The table below lists the calculated mean nearest-neighbour distance and elastic constant C13 of 8 crystals of space group P3m1, obtained with optB88-vdW in CP2K.

```json
[
  {"crystal": "AlInSbAs", "mean nearest-neighbour distance (Å)": 2.59, "C13 (GPa)": 22.5},
  {"crystal": "TaVMo", "mean nearest-neighbour distance (Å)": 2.69, "C13 (GPa)": 172.1},
  {"crystal": "BaZrS3", "mean nearest-neighbour distance (Å)": 2.70, "C13 (GPa)": 46.0},
  {"crystal": "SnSeS", "mean nearest-neighbour distance (Å)": 2.70, "C13 (GPa)": 17.8},
  {"crystal": "ZnPbTe2", "mean nearest-neighbour distance (Å)": 2.81, "C13 (GPa)": 17.1},
  {"crystal": "GeIBr", "mean nearest-neighbour distance (Å)": 2.94, "C13 (GPa)": 10.8},
  {"crystal": "Ge3I5Br", "mean nearest-neighbour distance (Å)": 3.03, "C13 (GPa)": 9.4},
  {"crystal": "SnIBr", "mean nearest-neighbour distance (Å)": 3.13, "C13 (GPa)": 10.9}
]
```

Elastic constant C13 and mean nearest-neighbour distance tend to move in opposite directions here, a higher elastic constant C13 mostly coming with a smaller mean nearest-neighbour distance. Against the tendency, TaVMo combines a higher elastic constant C13 than AlInSbAs (172.1 GPa against 22.5 GPa) with a mean nearest-neighbour distance that is larger (2.69 Å against 2.59 Å). Reading down the column, TaVMo has the highest elastic constant C13, 172.1 GPa, and Ge3I5Br the lowest, 9.4 GPa.